Band gap, formation energy and volume per atom for a set of crystals that contain oxygen

For 17 crystals that contain oxygen, the band gap, formation energy and volume per atom were calculated with PBE using VASP. The results are given below. PBE tends to overestimate volumes slightly. The densities are accordingly expected to be slightly too low.

\begin{tabular}{lrrrr}
\hline
crystal & structure & band gap (eV) & formation energy (eV/atom) & volume per atom (Å³) \\
\hline
SiO2 & P6\_322 & 5.445 & -2.808 & 16.284 \\
CaZrHfPbO6 & R3m & 3.585 & -2.897 & 14.539 \\
Ca2YNbO6 & Cc & 3.518 & -3.038 & 15.327 \\
YInO3 & C2/m & 2.624 & -2.501 & 14.534 \\
Hf3TiO8 & P-4m2 & 2.299 & -3.338 & 10.963 \\
ZrSn3O8 & P2 & 2.099 & -2.066 & 12.485 \\
ScGaIn2O6 & R-3 & 2.086 & -2.081 & 12.142 \\
CsNb2BiO7 & P4/mmm & 1.611 & -2.263 & 16.052 \\
Li3InO2 & R-3m & 0.875 & -1.218 & 15.721 \\
GaFeSb2O6 & R3 & 0.651 & -1.342 & 13.381 \\
Sr2Pt3O8 & R-3m & 0.541 & -1.360 & 14.738 \\
GeSn3O8 & Pmm2 & 0.538 & -1.598 & 11.918 \\
MgZn4SnO6 & P3m1 & 0.166 & -1.531 & 13.327 \\
BC2O & P222\_1 & 0.000 & 0.035 & 7.271 \\
ZnCu2O3 & Pmmn & 0.000 & -0.781 & 10.861 \\
Zr6NbGeO16 & C2 & 0.000 & -3.068 & 11.385 \\
PbSbO2 & P6\_3/mmc & 0.000 & -0.835 & 19.515 \\
\hline
\end{tabular}

At 0.035 eV/atom, the formation energy of BC2O is the highest in the set. That of Hf3TiO8, −3.338 eV/atom, is the lowest. In most cases, a higher formation energy goes with a smaller band gap. The tendency does not hold for ZrSn3O8 and Zr6NbGeO16. Although ZrSn3O8 has the higher formation energy, −2.066 eV/atom compared with −3.068 eV/atom, its band gap of 2.099 eV is larger than the 0.000 eV of Zr6NbGeO16. Although Ca2YNbO6 and Zr6NbGeO16 differ little in formation energy, with −3.038 eV/atom and −3.068 eV/atom, the band gap is 3.518 eV for Ca2YNbO6 and 0.000 eV for Zr6NbGeO16. The 3 crystals that contain niobium have a mean formation energy of −2.790 eV/atom, the others one of −1.737 eV/atom.